Crystals of three elements and their minimum direct gap and Debye temperature

Here we collect 6 crystals of three elements. For each one the table gives the minimum direct gap and Debye temperature, calculated with PBEsol using VASP 6.6.1.

```
crystal,minimum direct gap (eV),elastic Debye temperature (K)
Ga2InN3 (Imm2),0.690,513
Al4SbAs3 (Pmm2),0.776,349
CaLiSb (P4/nmm),0.751,307
Al4BSb5 (Imm2),0.371,299
SrAg2Se2 (P-3m1),0.408,190
AlAuTe2 (I-42d),0.243,186
```

If you compare pairs of crystals, the one with the higher Debye temperature mostly also has the larger minimum direct gap. An example that breaks the pattern: Ga2InN3 (Debye temperature 513 K, minimum direct gap 0.690 eV) and Al4SbAs3 (Debye temperature 349 K, minimum direct gap 0.776 eV). Although the Debye temperature of Ga2InN3 is higher, its minimum direct gap is smaller. The highest Debye temperature in the table belongs to Ga2InN3 (513 K). The lowest Debye temperature belongs to AlAuTe2 (186 K).